Using PBE in CP2K, we calculated the formation energy and mean nearest-neighbour distance of 11 crystals that contain mercury, and the results are listed below. Mean atomic mass needs no calculation of the crystal. It is fixed by the formula.

```
crystal           formation energy (eV/atom)  mean atomic mass (u)  mean nearest-neighbour distance (Å)
Ba2HgGeO5 (Pmm2)                       −1.65                    70                                 2.16
NiCu2Hg (P4/mmm)                        0.14                    97                                 2.68
CdHgSeS (P222)                         −0.43                   106                                 2.62
CdHgSeS (P222_1)                       −0.43                   106                                 2.62
CdHg4S5 (R3m)                          −0.27                   108                                 2.60
HgPbS2 (R-3m)                          −0.24                   118                                 2.86
Hg2SeS (P-4m2)                         −0.19                   128                                 2.64
Cd2Hg2Te3Se (Cm)                       −0.32                   136                                 2.79
Hg2TeS (P-4m2)                         −0.19                   140                                 2.70
GaHg2 (P-62m)                           0.06                   157                                 3.04
Hg4Te3Se (R3m)                         −0.25                   158                                 2.83
```

- Of all entries, GaHg2 has the largest mean nearest-neighbour distance at 3.04 Å, and Ba2HgGeO5 has the smallest mean nearest-neighbour distance at 2.16 Å.
- In most cases, the crystals with a higher mean atomic mass also show a larger mean nearest-neighbour distance.
- Exceptions exist. For CdHg4S5, the mean atomic mass is 108 u and the mean nearest-neighbour distance 2.60 Å, for NiCu2Hg they are 97 u and 2.68 Å, so the mean atomic mass of CdHg4S5 is higher while its mean nearest-neighbour distance is smaller.